This section reports mean nearest-neighbour distance and band gap of 6 sheets that contain indium, computed with AM05 in SIESTA 5.4.2.

| crystal | mean nearest-neighbour distance (Å) | band gap (eV) |
|---|---|---|
| In2SeS | 2.6062 | 1.74 |
| GaIn5Te2Se4 | 2.6630 | 1.40 |
| GaIn5Se6 | 2.6171 | 1.59 |
| GaIn5Te5Se | 2.7435 | 1.24 |
| GaIn5Te6 | 2.7664 | 1.50 |
| GaIn5Te4Se2 | 2.7030 | 1.52 |

A larger mean nearest-neighbour distance mostly goes with a smaller band gap in this set. The tendency does not hold for GaIn5Te6 compared with GaIn5Te2Se4. With a larger mean nearest-neighbour distance (2.7664 Å, against 2.6630 Å for GaIn5Te2Se4), GaIn5Te6 has a larger band gap, 1.50 eV against 1.40 eV. At the upper end of the mean nearest-neighbour distance range is GaIn5Te6 with 2.7664 Å. At the lower end is In2SeS with 2.6062 Å.